# Table of density and elastic constant C12 for elemental crystals

I ran SevenNet-l3i5 calculations in SevenNet for 11 elemental crystals and collected their density and elastic constant C12 in the table below.

```
crystal,structure,density (g/cm³),C12 (GPa)
Ir,fcc,21.9,300.47
Pt,fcc,20.6,224.05
Rh,fcc,12.0,229.46
Pd,fcc,11.4,147.25
As,Pm-3m,6.1,12.31
Sn,diamond,5.4,22.81
Y,hcp,4.5,27.71
Sr,fcc,2.7,7.95
Si,diamond,2.3,67.77
Ca,fcc,1.6,12.68
Li,fcc,0.6,13.07
```

- I see a tendency for the density to follow the elastic constant C12: where the elastic constant C12 is higher, the density is mostly higher too.
- I find that Si and As break the tendency. Si has the higher elastic constant C12 (67.77 GPa to 12.31 GPa), while its density, 2.3 g/cm³, is lower than that of As, 6.1 g/cm³.
- Ir has the highest density in the table, at 21.9 g/cm³, and Li the lowest density, at 0.6 g/cm³.